Calculated maximum shift of a host atom, density of states near the Fermi level, outward shift of the neighbours and defect formation energy of point defects in crystals that contain palladium

For 16 point defects in crystals that contain palladium, maximum shift of a host atom, density of states near the Fermi level, outward shift of the neighbours and defect formation energy were computed at the PBEsol level using VASP and are summarized in the table.

```
crystal     crystal structure                                              defect  max. shift of a host atom (Å)  DOS within 0.4 eV of the Fermi level (states/eV per atom)  mean outward shift of neighbours (Å)  defect formation energy (eV)
PdSe2                    Pa-3                 Se-on-Pd antisite, cell of 24 atoms                            0.1                                                        0.5                                  0.15                         2.525
MgPd                CsCl type                 Pd-on-Mg antisite, cell of 32 atoms                            0.1                                                        0.4                                  0.03                         2.212
ZnAl4Pd                  R-3m                 Zn-on-Pd antisite, cell of 24 atoms                            0.0                                                        0.3                                  0.04                         2.094
Hf2Pd                  I4/mmm                 Pd-on-Hf antisite, cell of 27 atoms                            0.3                                                        0.8                                  0.02                         2.049
BaPd2             cubic Laves                        Ba vacancy, cell of 23 atoms                            0.4                                                        0.3                                 −0.07                         2.040
CoPd                     R-3m                        Pd vacancy, cell of 31 atoms                            0.1                                                        1.2                                 −0.06                         1.998
FePdSi4                  R-3m          Si vacancy (7-fold site), cell of 23 atoms                            0.2                                                        0.5                                 −0.02                         1.510
CdPd5As                P4/mmm         Pd vacancy (12-fold site), cell of 27 atoms                            0.1                                                        0.4                                 −0.02                         1.350
TiPdSi2                Pmn2_1                 Pd-on-Ti antisite, cell of 32 atoms                            0.1                                                        0.4                                 −0.01                         1.269
PdSb                NiAs type                 Sb-on-Pd antisite, cell of 32 atoms                            0.2                                                        0.4                                  0.13                         1.224
Li2ZnPd4Sn               R-3m                 Pd-on-Zn antisite, cell of 32 atoms                            0.1                                                        0.4                                  0.07                         1.174
PdSe                NiAs type                 Pd-on-Se antisite, cell of 36 atoms                            0.5                                                        0.6                                  0.12                         0.646
Pd3Pt              Cu3Au type                 Pt-on-Pd antisite, cell of 32 atoms                            0.0                                                        1.6                                  0.00                         0.029
PdPtSi                   Amm2   Pd-on-Pt antisite (4-fold site), cell of 36 atoms                            0.0                                                        0.2                                  0.01                        −0.027
TiPd2WSi4              P4/mmm                  Pd-on-W antisite, cell of 32 atoms                            0.1                                                        0.5                                  0.00                        −0.285
NiPdSi4                  R-3m  Ni-on-Si antisite (10-fold site), cell of 24 atoms                            0.2                                                        0.3                                 −0.04                        −0.574
```

Defect formation energy varies independently of outward shift of the neighbours across the listed crystals, as far as the table shows. The outward shift of the neighbours of the Se-on-Pd antisite in PdSe2, 0.15 Å, is the maximum of the set. The minimum, −0.07 Å, belongs to the Ba vacancy in BaPd2.